Results for aluminium vacancies: defect formation energy, outward shift of the neighbours and maximum shift of a host atom

Below are 10 aluminium vacancies, each with its defect formation energy, outward shift of the neighbours and maximum shift of a host atom as calculated with SevenNet-0+D3(BJ) in SevenNet.

```
crystal	crystal structure	defect	defect formation energy (eV)	mean outward shift of neighbours (Å)	max. shift of a host atom (Å)
K2NaAlF6	Fm-3m	Al vacancy, cell of 39 atoms	16.841	0.008	0.44
AlGa2N3	P3m1	Al vacancy (site 2 of 2), cell of 47 atoms	9.539	0.284	0.34
ScAlGa2N4	P3m1	Al vacancy, cell of 31 atoms	9.069	0.315	0.36
ZnAl2S4	spinel	Al vacancy, cell of 27 atoms	5.603	-0.015	0.11
Al2CdS4	I-4	Al vacancy (site 1 of 2), cell of 34 atoms	5.427	-0.511	0.84
Al2GaP3	P3m1	Al vacancy (site 1 of 2), cell of 23 atoms	3.405	-0.307	0.37
Al4GaInAs2P4	C2	Al vacancy (site 4 of 4), cell of 47 atoms	2.635	-0.333	0.40
Al5Ga3Sb4P4	R3m	Al vacancy (site 3 of 5), cell of 47 atoms	1.861	-0.464	2.04
Al2SbAs	P3m1	Al vacancy (next to 3 As and 1 Sb), cell of 35 atoms	1.736	-0.173	0.28
Al8Te4SeS3	–	Al vacancy (site 3 of 4), sheet, cell of 31 atoms	0.254	-0.386	1.75
```

Of all entries, the Al vacancy in Al5Ga3Sb4P4 reaches the largest maximum shift of a host atom (2.04 Å), while the Al vacancy in ZnAl2S4 shows the smallest (0.11 Å). In general, the outward shift of the neighbours falls as the maximum shift of a host atom rises, although not in every case. The Al vacancy in ScAlGa2N4 departs from this tendency: its maximum shift of a host atom is larger than that of the Al vacancy in ZnAl2S4 (0.36 Å against 0.11 Å), yet its outward shift of the neighbours is larger (0.315 Å against -0.015 Å). A further exception is the Al vacancy in K2NaAlF6. Compared with the Al vacancy in Al2GaP3, it shows a larger maximum shift of a host atom (0.44 Å versus 0.37 Å) but an outward shift of the neighbours that is larger (0.008 Å versus -0.307 Å). The defects are neutral, and their energies refer to atoms exchanged with the pure elements.